### Ionisation energy and band gap of films that contain selenium

Calculations with HSE06 in VASP were carried out for 10 films that contain selenium, and the resulting ionisation energy and band gap are tabulated below. The crystal structures were relaxed with r2SCAN before these calculations.

```
crystal           crystal structure    film  ionisation energy (eV)  band gap (eV)
PbSe(110)                 rock salt  11.0 Å                   4.803            0.6
Sc2GeTe3Se(010)                Imm2  14.5 Å                   4.819            0.9
Sn3Te2Se(11-20)               P-3m1   4.4 Å                   5.033            1.5
Ge2TeSe(010)                     Cm   4.0 Å                   5.269            1.4
RhPSe(001)                    P2_13  11.6 Å                   5.460            0.7
GaIn3Te2Se2(100)                 C2   4.1 Å                   5.721            2.1
Zn5Te4Se(010)                    Cm   6.4 Å                   5.829            2.4
ZnHgTeSe(11-20)                P3m1   6.4 Å                   5.889            2.2
ZnHgSe2(11-20)                 P3m1   4.1 Å                   6.417            2.9
Zn2BeSe2S(11-20)               P3m1   7.6 Å                   6.504            3.6
```

Among the crystals listed, the band gap is largest for Zn2BeSe2S(11-20) at 3.6 eV and smallest for PbSe(110) at 0.6 eV. Crystals with a higher ionisation energy tend to have a larger band gap as well. This does not hold for RhPSe(001) and Sn3Te2Se(11-20). The ionisation energy of RhPSe(001) is higher, 5.460 eV against 5.033 eV, while its band gap is smaller, 0.7 eV against 1.5 eV. For the 4 crystals that contain zinc, the band gap averages 2.8 eV. The remaining crystals average 1.2 eV.